Calculated minimum optical phonon frequency and density of crystals that contain antimony

The table lists the minimum optical phonon frequency and density of 10 crystals that contain antimony, all calculated with PET-OMAD-S in UPET.

```
crystal      structure  min. optical phonon at Γ (cm⁻¹)  density (g/cm³)
CoSbO3            P4mm                          -186.46             6.96
BiSbSe3           Immm                           -51.15             7.20
GaIn2SbP2         P3m1                            24.03             5.07
AlGaInSb3         P3m1                            24.33             5.21
Al3Ga2BSb6        P3m1                            28.95             4.93
AlIn2Sb2P         Imm2                            38.09             5.02
Al2Ga2Sb3As        R3m                            38.77             4.81
AlGa2SbAs2      Pmn2_1                            47.59             4.93
Ga2BSbAs2        I-4m2                            63.04             5.56
AuSb2         fluorite                            86.08             9.42
```

Among these crystals, AuSb2 has the highest density, at 9.42 g/cm³, while Al2Ga2Sb3As has the lowest, at 4.81 g/cm³. Between the minimum optical phonon frequency and the density, no clear relation can be seen in these results. The 6 crystals that contain gallium have a mean density of 5.08 g/cm³, the others one of 7.15 g/cm³. Where the table lists a negative phonon frequency, this should be read as an imaginary frequency. It follows that the structure is not stable in this particular form.